The table below lists the electron affinity and band gap of 9 films with (0001) faces that contain nitrogen, all calculated at the PBE level with GPAW.

| crystal | crystal structure | film | electron affinity (eV) | band gap (eV) |
|---|---|---|---|---|
| Ge3N4(0001) | – | 8 Å, N at the surface | 5.22 | 0.69 |
| Si15As2N18(0001) | – | 7 Å, As at the surface | 4.18 | 1.15 |
| Si15P2N18(0001) | – | 7 Å, P at the surface | 4.32 | 1.46 |
| Sn3N4(0001) | P6_3/m | 6.9 Å | 5.54 | 0.28 |
| Si3N4(0001) | – | 7 Å, N at the surface | 3.89 | 1.87 |
| Ge15As2N18(0001) | – | 8 Å, As at the surface | 4.59 | 0.91 |
| Ge15P2N18(0001) | – | 8 Å, P at the surface | 4.77 | 0.96 |
| Ge15Sb2N18(0001) | – | 8 Å, Sb at the surface | 4.42 | 0.70 |
| Si15Sb2N18(0001) | – | 7 Å, Sb at the surface | 3.73 | 1.48 |

There is a general tendency for the band gap to be smaller in those crystals whose electron affinity is larger. The tendency does not hold for Ge15P2N18(0001) and Ge15Sb2N18(0001). Although the electron affinity of Ge15P2N18(0001) is larger (4.77 eV as against 4.42 eV), its band gap of 0.96 eV is larger than the 0.70 eV of Ge15Sb2N18(0001). Of the crystals in the table, Si3N4(0001) has the largest band gap, at 1.87 eV, and Sn3N4(0001) the smallest, at 0.28 eV.